The table below lists the elastic constant C11, transverse speed of sound and minimum direct gap of 10 crystals of space group R-3c that contain oxygen, all calculated with PBE in VASP.

```
crystal    C11 (GPa)  transverse speed of sound (km/s)  minimum direct gap (eV)
Sr3LiNbO6        167                             3.126                      3.4
GaBO3            389                             4.535                      3.8
Sr3LiTaO6        166                             2.871                      3.9
Y2O3             253                             3.527                      4.6
AlBO3            480                             6.227                      5.9
Al2O3            451                             6.157                      5.9
Sr3CaPtO6        162                             3.003                      2.3
NbCuO3           322                             2.948                      0.4
LaAlO3           289                             3.141                      4.1
LaGaO3           279                             3.282                      3.5
```

There is a general tendency for the transverse speed of sound to be higher where the elastic constant C11 is higher. NbCuO3 goes against this. Its elastic constant C11 is higher than that of Y2O3 (322 GPa against 253 GPa), yet its transverse speed of sound is lower (2.948 km/s against 3.527 km/s).